A survey of volume per atom and band gap in crystals of space group R3m

Using VASP with PBEsol, the volume per atom and band gap were calculated for 8 crystals of space group R3m, and the results are gathered in the table.

| crystal | volume per atom (Å³) | band gap (eV) |
|---|---|---|
| Zr2Nb2RuN5 | 10.770 | 0.0 |
| Al2In3P4N | 21.296 | 0.0 |
| Si5Sn2 | 23.632 | 0.0 |
| Al8Sb4As3P | 25.680 | 0.4 |
| In4SbAs2P | 29.050 | 0.0 |
| Sb3AsSe3 | 29.176 | 0.9 |
| YAlB2N4 | 9.487 | 1.5 |
| MgZnCd2O4 | 13.950 | 0.3 |

In4SbAs2P and Sb3AsSe3 have nearly the same volume per atom (29.050 Å³ and 29.176 Å³), yet their band gap values differ clearly, at 0.0 eV and 0.9 eV. We find no consistent pattern linking the volume per atom to the band gap in this table.

Whether each of these crystals can be made is not something calculations like these reveal. Some of them exist only on paper.